**Volume per atom, density and formation energy of crystals of space group Cm**

The numbers in this table are calculated, not measured: volume per atom, density and formation energy for 13 crystals of space group Cm, from r2SCAN runs in the unnamed code. The column for mean atomic mass is just taken from the formula, no calculation involved.

| crystal | mean atomic mass (u) | volume per atom (Å³) | density (g/cm³) | formation energy (eV/atom) |
|---|---|---|---|---|
| GeSn3Pb4 | 157.19 | 36.852 | 7.083 | 0.143 |
| Ti2TaCo3 | 75.58 | 13.363 | 9.392 | -0.045 |
| Ga6Sb5N | 86.76 | 25.411 | 5.670 | -0.068 |
| Fe4Ni3PdB8 | 37.02 | 8.046 | 7.641 | -0.149 |
| Al5Ga3As4N4 | 43.74 | 16.631 | 4.367 | -0.297 |
| Cu2HgSiTeSeS2 | 78.31 | 22.181 | 5.862 | -0.353 |
| AlGa3P2N2 | 40.76 | 15.300 | 4.424 | -0.495 |
| Ti4Al3Si5 | 34.40 | 14.784 | 3.864 | -0.499 |
| Zn3CdTe2SeS | 84.35 | 26.185 | 5.349 | -0.673 |
| Cd5Se2S3 | 81.62 | 26.707 | 5.075 | -0.797 |
| MgCdTe2 | 97.98 | 34.504 | 4.715 | -0.812 |
| ZrHf5CN5 | 88.81 | 11.831 | 12.465 | -1.800 |
| Zr2HfTiN4 | 58.10 | 11.368 | 8.487 | -1.899 |

Sorting by volume per atom leaves the formation energy column without any clear trend. GeSn3Pb4 comes out with the highest formation energy, 0.143 eV/atom. The lowest formation energy belongs to Zr2HfTiN4, at -1.899 eV/atom.